## Crystals of space group Pmc2_1 that contain nitrogen, calculated volume per atom, lattice parameter b and effective hole mass

The volume per atom, lattice parameter b and effective hole mass given here for 8 crystals of space group Pmc2_1 that contain nitrogen were calculated, with r2SCAN as the method and VASP 6.6.1 as the code.

| crystal | volume per atom (Å³) | b (Å) | hole mass (mₑ) |
|---|---|---|---|
| ZnAlNO | 11.05 | 5.5194 | 0.984 |
| MgAlNO | 11.07 | 5.6456 | 1.463 |
| Zn3MoN4 | 12.48 | 5.6470 | 1.557 |
| InAlN2 | 12.77 | 5.7725 | 0.595 |
| AlCdNO | 12.80 | 6.0211 | 1.069 |
| Al2PN | 14.71 | 6.0413 | 0.449 |
| ScInN2 | 15.01 | 6.1276 | 1.616 |
| AlGaPN | 15.10 | 6.0471 | 0.476 |

As a rule, the volume per atom tends to be larger where the lattice parameter b is larger. An example that does not fit is ScInN2, whose lattice parameter b (6.1276 Å) is larger than that of AlGaPN (6.0471 Å), although its volume per atom (15.01 Å³) is smaller than that of AlGaPN (15.10 Å³). At the top of the range in lattice parameter b sits ScInN2 with 6.1276 Å, and at the bottom ZnAlNO with 5.5194 Å.